**Table of calculated estimated Vickers hardness, Poisson's ratio and mean nearest-neighbour distance for crystals of space group P-42m**

This section reports calculated estimated Vickers hardness, Poisson's ratio and mean nearest-neighbour distance for 14 crystals of space group P-42m. All values were obtained with PBEsol as implemented in VASP.

```
crystal,estimated Vickers hardness (GPa),Poisson's ratio,mean nearest-neighbour distance (Å)
B4AsPN2,29.33,0.1573,1.750
AlGaB2N4,27.18,0.2244,1.697
AlGa2BN4,21.25,0.2425,1.741
Si5Ge2C,9.96,0.2371,2.135
Ga4AsPN2,8.88,0.2754,2.117
AlGa2InP4,6.68,0.2660,2.390
Ga4SbAsP2,6.50,0.2467,2.425
Al2GaInP4,6.47,0.2745,2.392
Al4SbAsP2,5.83,0.2744,2.438
In4AsPN2,4.69,0.3401,2.310
Al2GaInSb4,4.04,0.2745,2.685
AlGa2InSb4,3.90,0.2749,2.681
In4SbAsP2,3.89,0.3004,2.611
In4SbAs2P,3.75,0.3001,2.625
```

At the two ends of the range in mean nearest-neighbour distance are AlGaB2N4, with 1.697 Å, and Al2GaInSb4, with 2.685 Å. As a rule, the crystals whose estimated Vickers hardness is higher are those whose mean nearest-neighbour distance is smaller. The tendency is not without exceptions. One departure from the trend concerns Ga4SbAsP2 and In4AsPN2. With an estimated Vickers hardness of 6.50 GPa, Ga4SbAsP2 lies above In4AsPN2 at 4.69 GPa, but its mean nearest-neighbour distance, 2.425 Å, is larger than that of In4AsPN2, 2.310 Å. The tendency likewise fails for Al2GaInSb4 relative to In4SbAsP2. With values of 4.04 GPa and 3.89 GPa, the estimated Vickers hardness of Al2GaInSb4 is higher, whereas its mean nearest-neighbour distance (2.685 Å) is larger than that of In4SbAsP2 (2.611 Å).

These results do not demonstrate that all of the crystals can be made, and some exist only as hypothetical structures.